The following table summarises the density, volume per atom, reflectance at 589 nm and extinction coefficient at 589 nm obtained so far for 13 crystals that contain silicon. Every value comes from a calculation with SCAN, run in VASP.

```
crystal       structure  density (g/cm³)  volume per atom (Å³)  reflectance at 589 nm (%)  extinction coefficient at 589 nm
SiSnAs2           I-42d            5.082                24.229                      54.51                               3.2
CdSiAs2           I-42d            5.066                23.791                      41.22                               0.5
MgSiAs2           I-42d            3.609                23.262                      31.27                               0.0
Cd2Si      antifluorite            6.444                21.726                      55.61                               3.3
Mg3Cd5Si4         P-43m            4.886                21.165                      53.55                               2.4
Mg7CdSi4          P-43m            2.604                20.981                      46.96                               0.4
Mg2Si      antifluorite            2.025                20.960                      44.02                               0.0
RuSi2            P4/mmm            6.172                14.102                      34.30                               1.2
WSi2             P6_222           10.073                13.189                      54.70                               2.0
FeRuSi4          P4/mmm            5.664                13.156                      42.15                               1.7
FeRuSi4            Pmma            5.684                13.110                      41.02                               1.5
FeSi2            P4/mmm            5.128                12.091                      45.77                               2.0
MgSiO3             Cmcm            4.137                 8.059                       7.65                               0.0
```

In most cases, the crystals whose extinction coefficient at 589 nm is higher are also those whose reflectance at 589 nm is higher. Against this trend, RuSi2 combines a higher extinction coefficient at 589 nm than Mg2Si (1.2 versus 0.0) with a reflectance at 589 nm that is lower (34.30 % versus 44.02 %). For the rest of the table the mean extinction coefficient at 589 nm is 1.9, whereas for the 5 crystals that contain magnesium it is 0.6.